This table contains the mean nearest-neighbour distance, maximum zone-centre phonon frequency without LO shift and minimum direct gap of 8 crystals that contain selenium. All values were obtained from calculations with PBEsol+D3 in SIESTA.

| crystal | structure | mean nearest-neighbour distance (Å) | max. phonon at Γ, no LO shift (cm⁻¹) | minimum direct gap (eV) |
|---|---|---|---|---|
| MgGaInSe4 | R3m | 2.533 | 322.38 | 0.15 |
| CdHgSeS | P3m1 | 2.525 | 283.42 | 0.19 |
| P2Te2Se | R-3m | 2.710 | 331.30 | 0.39 |
| LaAlSe3 | R-3c | 2.614 | 321.80 | 0.70 |
| CdCu2SiSe2S2 | Fmm2 | 2.266 | 481.58 | 0.93 |
| AlAgSeS | I2_12_12_1 | 2.352 | 450.52 | 1.75 |
| MgZn3Se2S2 | P3m1 | 2.367 | 386.28 | 1.80 |
| SrMgSe2 | R-3m | 2.848 | 264.26 | 2.37 |

- In most cases, a higher maximum zone-centre phonon frequency without LO shift is accompanied by a smaller mean nearest-neighbour distance.
- The tendency does not hold for P2Te2Se and CdHgSeS. The maximum zone-centre phonon frequency without LO shift is 331.30 cm⁻¹ for P2Te2Se and 283.42 cm⁻¹ for CdHgSeS, but the mean nearest-neighbour distance of P2Te2Se, 2.710 Å, is larger than the 2.525 Å of CdHgSeS.
- Averaged over the 4 crystals that contain sulfur, the maximum zone-centre phonon frequency without LO shift is 400.45 cm⁻¹. For the others, the mean is 309.94 cm⁻¹.